**Calculated Fermi velocities for crystals that contain mercury**

The table lists the Fermi velocities of 15 crystals that contain mercury, calculated with PBEsol in FLEUR MaX-R8.1. All structures had been relaxed beforehand with r2SCAN. Unlike the other columns, the mean atomic mass is fixed by the formula alone.

```
crystal	structure	mean atomic mass (u)	mean Fermi velocity (×10⁵ m/s)
LiHg	CsCl type	103.8	11.993
Hg2PCl	P3m1	116.9	3.735
HgSnSe2	P4/mmm	119.3	8.055
HgSnTeS	P4/mmm	119.7	7.425
Hg2SeS	R-3m	128.1	5.314
HgZnTe2	P4/mmm	130.3	7.898
HgZnTe2	R-3m	130.3	6.225
Hg2TeS	P4/mmm	140.2	6.554
SrHg	CsCl type	144.1	6.265
HgPbTeSe	R3m	153.6	3.841
MgHg3	Cu3Au type	156.5	11.192
GaHgRe2	P4/mmm	160.7	4.524
HgTe	rock salt	164.1	8.044
HgPt3	Cu3Au type	196.5	3.782
HgBi3	I4/mmm	206.9	9.949
```

LiHg has the highest Fermi velocity in the table, 11.993 ×10⁵ m/s, and Hg2PCl has the lowest Fermi velocity, 3.735 ×10⁵ m/s. In this table the mean atomic mass and the Fermi velocity show no clear relation. Similar mean atomic masses do not guarantee similar Fermi velocities: HgPbTeSe has 153.6 u and 3.841 ×10⁵ m/s, MgHg3 has 156.5 u and 11.192 ×10⁵ m/s.